## Results for crystals that contain tantalum: maximum zone-centre phonon frequency without LO shift and mean nearest-neighbour distance

Each of the 10 crystals that contain tantalum in the table has its maximum zone-centre phonon frequency without LO shift and mean nearest-neighbour distance listed, as calculated with MACE-MPA-0 in MACE. Not all of the crystals listed here are necessarily possible to make, and calculations of this kind cannot tell. Some exist only on paper.

| crystal | structure | max. phonon at Γ, no LO shift (cm⁻¹) | mean nearest-neighbour distance (Å) |
|---|---|---|---|
| Na2TaNbO6 | Fm-3m | 932 | 2.1591 |
| TaNbAg2O6 | C2/c | 691 | 2.0722 |
| TaRuPb2O6 | P4/mmm | 664 | 2.1446 |
| Ca2TaSnO6 | P4/mmm | 650 | 2.1701 |
| LaTaCd2N4 | I-4m2 | 604 | 2.2135 |
| TaSbS5 | I4mm | 443 | 2.4001 |
| TaAl2Co | I-4m2 | 360 | 2.7238 |
| TaNb3As2P2 | Cm | 308 | 2.5466 |
| TiTaAl2 | C2/m | 290 | 2.7952 |
| TaCoIrRu | Pmmm | 196 | 2.6967 |

The mean nearest-neighbour distance and the maximum zone-centre phonon frequency without LO shift tend to move in opposite directions: a larger mean nearest-neighbour distance usually comes with a lower maximum zone-centre phonon frequency without LO shift. The tendency does not hold for Na2TaNbO6 and TaNbAg2O6. The mean nearest-neighbour distance of Na2TaNbO6 is larger, at 2.1591 Å against 2.0722 Å, but its maximum zone-centre phonon frequency without LO shift is higher: 932 cm⁻¹ against 691 cm⁻¹. Of all entries, Na2TaNbO6 has the highest maximum zone-centre phonon frequency without LO shift (932 cm⁻¹) and TaCoIrRu the lowest maximum zone-centre phonon frequency without LO shift (196 cm⁻¹).